A table of distance to the site's neighbours and change in volume per atom for point defects in crystals that contain indium

We begin with a table of 10 point defects in crystals that contain indium and their distance to the site's neighbours and change in volume per atom. The values come from calculations with CHGNet 0.3.0+D3(BJ), carried out in the chgnet package.

| crystal | crystal structure | defect | mean distance to neighbours (Å) | change in volume (%) |
|---|---|---|---|---|
| Al7InN8 | P3m1 | 3.12% C | 1.934 | 0.4 |
| AlInO3 | Cm | 16.7% Sn | 2.032 | 0.1 |
| LiInO2 | P4/nmm | 25% Mn, +1.5% biaxial strain in the (001) plane | 2.046 | 2.3 |
| GaIn2P3 | Imm2 | Zn-doped, cell of 30 atoms | 2.353 | -1.4 |
| Ga3InS4 | P3m1 | Al-doped, cell of 32 atoms | 2.370 | 0.0 |
| AlInAsP | P3m1 | Mg-doped, cell of 36 atoms | 2.533 | 0.9 |
| InSe | R3m | Mg-doped, cell of 28 atoms | 2.598 | -2.0 |
| Ga3InSe3S | P3m1 | Sn-doped, cell of 32 atoms | 2.654 | -0.1 |
| GaInAs2 | R3m | Sn-doped, cell of 28 atoms | 2.732 | 1.1 |
| In2AsP | P-4m2 | Te-doped, cell of 32 atoms | 2.891 | 2.3 |

If we take the 3 crystals that contain arsenic, their mean change in volume per atom is 1.4 %. For the remaining crystals it is -0.1 %. The change in volume per atom and the distance to the site's neighbours seem to vary independently of each other in this table.